### Table of defect formation energy, density of states near the Fermi level and outward shift of the neighbours for point defects in crystals that contain indium

Data: defect formation energy, density of states near the Fermi level and outward shift of the neighbours of 6 point defects in crystals that contain indium, each value calculated in GPAW 26.7.0 with PBE.

| crystal | crystal structure | defect | defect formation energy (eV) | DOS within 0.4 eV of the Fermi level (states/eV per atom) | mean outward shift of neighbours (Å) |
|---|---|---|---|---|---|
| AlInB2P4 | R3m | Al vacancy, cell of 31 atoms | 2.455 | 0.209 | -0.27 |
| Li3In | I4/mmm | Li vacancy (site 1 of 2), cell of 31 atoms | 1.009 | 0.404 | -0.04 |
| Li2InPd | F-43m | Li-on-Pd antisite, cell of 32 atoms | 0.994 | 0.373 | 0.04 |
| Zr2Al3In3 | P-4m2 | In-on-Al antisite (next to 4 Al, 4 In and 4 Zr), cell of 32 atoms | 0.346 | 0.485 | 0.05 |
| GaInBiAs | Pmm2 | In-on-Bi antisite, +2.4% biaxial strain in the (100) plane, cell of 32 atoms | 0.224 | 0.203 | -0.09 |
| InPd | P4/mmm | Pd vacancy, +1% biaxial strain in the (001) plane, cell of 31 atoms | -0.109 | 0.395 | -0.05 |

In most cases, a crystal whose outward shift of the neighbours is larger also has a higher density of states near the Fermi level. Compare the Li-on-Pd antisite in Li2InPd with the Li vacancy in Li3In: the outward shift of the neighbours is 0.04 Å and -0.04 Å, so the Li-on-Pd antisite in Li2InPd has the larger outward shift of the neighbours. The density of states near the Fermi level of the Li-on-Pd antisite in Li2InPd (0.373 states/eV per atom) is nevertheless lower than that of the Li vacancy in Li3In (0.404 states/eV per atom). In the table, the In-on-Al antisite in Zr2Al3In3 has the largest outward shift of the neighbours, at 0.05 Å, and the Al vacancy in AlInB2P4 has the smallest outward shift of the neighbours, at -0.27 Å. The defects are neutral, and their energies refer to atoms exchanged with the pure elements.